**Table of effective electron mass, mean nearest-neighbour distance and band gap for single layers**

The effective electron mass, mean nearest-neighbour distance and band gap given here for 7 single layers are calculated values (PBEsol, GPAW).

```
crystal  electron mass (mₑ)  mean nearest-neighbour distance (Å)  band gap (eV)
Hf4TeS7                0.32                                 2.55          0.561
HgBr2                  0.52                                 2.64          2.201
ZnHgBr4                0.43                                 2.65          2.097
Mg2IBr3                0.32                                 2.65          3.422
HgI2                   0.43                                 2.82          1.951
CdPbBr4                0.53                                 2.82          2.945
ScTeI                  0.70                                 2.87          1.234
```

A larger mean nearest-neighbour distance is mostly accompanied by a larger effective electron mass in this table. ZnHgBr4 and HgBr2 do not follow this trend. ZnHgBr4 has the larger mean nearest-neighbour distance (2.65 Å against 2.64 Å), but its effective electron mass is smaller (0.43 mₑ against 0.52 mₑ). A similar mean nearest-neighbour distance does not imply a similar effective electron mass, as seen for HgBr2 (2.64 Å, 0.52 mₑ) and Mg2IBr3 (2.65 Å, 0.32 mₑ).